### Crystals of four elements: densities of states near the Fermi level

This table covers 8 crystals of four elements. It gives their densities of states near the Fermi level, calculated with WC. The program was SIESTA. The geometries come from an earlier relaxation with r2SCAN. Unlike the other columns, the mean atomic mass follows from the formula.

| crystal | structure | DOS within 0.2 eV of the Fermi level (states/eV per atom) | mean atomic mass (u) |
|---|---|---|---|
| TaNbAsP | Imm2 | 0.1 | 95 |
| Ni2Pt2SiGe3 | Pm | 0.3 | 94 |
| Ti2WSiC4 | P3m1 | 0.3 | 44 |
| ZrHfNbN3 | P3m1 | 0.3 | 67 |
| InCu4Sn2Sb | I4/mmm | 0.4 | 91 |
| La2AlRuO6 | R-3 | 0.5 | 50 |
| HfTi2VSi4 | Pmm2 | 0.6 | 55 |
| Nb2V2CN3 | P4mm | 0.7 | 43 |

In most cases a higher density of states near the Fermi level goes with a lower mean atomic mass. This is a tendency, not a law. Compare InCu4Sn2Sb and Ti2WSiC4. The density of states near the Fermi level of InCu4Sn2Sb is higher: 0.4 states/eV per atom against 0.3 states/eV per atom. But its mean atomic mass is higher: 91 u against 44 u. Nb2V2CN3 has the highest density of states near the Fermi level in the table, 0.7 states/eV per atom. TaNbAsP has the lowest density of states near the Fermi level, 0.1 states/eV per atom.